I calculated the work function and density of states near the Fermi level of 14 films with (10-10) faces with LDA in SIESTA, and the table below lists the results. The crystal structures had been relaxed with PBE before these calculations.

| crystal | crystal structure | film | work function (eV) | DOS within 0.2 eV of the Fermi level (states/eV per atom) |
|---|---|---|---|---|
| SrCu4As2(10-10) | R-3m | 3.6 Å | 3.76 | 0.3 |
| ZrHfC2(10-10) | R-3m | 5.7 Å | 3.92 | 0.6 |
| MnFeTe2(10-10) | P-3m1 | 3.6 Å | 4.71 | 1.3 |
| FeNi(10-10) | R-3m | 5.1 Å | 4.59 | 1.1 |
| NiCu2Ag(10-10) | P-3m1 | 6.9 Å | 5.08 | 0.7 |
| PdTe2(10-10) | CdI2 type | 17.7 Å | 4.96 | 0.4 |
| NbN(10-10) | – | 8 Å, Nb at the surface | 3.44 | 0.5 |
| MnZnTe2(10-10) | P-3m1 | 14.2 Å | 5.04 | 0.4 |
| MnTe(10-10) | NiAs type | 7.3 Å | 4.82 | 0.7 |
| TiNb2CN2(10-10) | P-3m1 | 5.4 Å | 3.97 | 0.5 |
| CoAg(10-10) | R-3m | 4.7 Å | 4.83 | 1.5 |
| GaSe(10-10) | NiAs type | 9.8 Å | 5.11 | 0.3 |
| YMgTl(10-10) | P-62m | 13.1 Å | 3.15 | 0.7 |
| Ta2NbN3(10-10) | P-62c | 13.6 Å | 4.55 | 0.4 |

I find no clear relation between the work function and the density of states near the Fermi level in this table.